**Calculated mean nearest-neighbour distance, density and Fermi velocity of crystals of the CsCl type**

Here we list 6 crystals of the CsCl type together with their mean nearest-neighbour distance, density and Fermi velocity. The values are results of r2SCAN calculations that we run in the unnamed code. The mean atomic mass needs no calculation, since the formula fixes it.

| crystal | mean nearest-neighbour distance (Å) | density (g/cm³) | mean Fermi velocity (×10⁵ m/s) | mean atomic mass (u) |
|---|---|---|---|---|
| NbMo | 2.7877 | 9.402 | 8.8 | 94.4 |
| TaMo | 2.7844 | 13.834 | 7.5 | 138.4 |
| WMo | 2.7356 | 14.741 | 6.6 | 139.9 |
| FeMo | 2.6134 | 9.172 | 4.5 | 75.9 |
| PbS | 3.1494 | 8.261 | 3.9 | 119.6 |
| CoCu | 2.4383 | 9.112 | 3.5 | 61.2 |

At the top of the range for Fermi velocity stands NbMo with 8.8 ×10⁵ m/s. At the bottom stands CoCu with 3.5 ×10⁵ m/s. As a rule, where the Fermi velocity is higher, the density is higher too. Compare NbMo with WMo: NbMo has the higher Fermi velocity, 8.8 ×10⁵ m/s against 6.6 ×10⁵ m/s, while its density of 9.402 g/cm³ is lower than the 14.741 g/cm³ of WMo.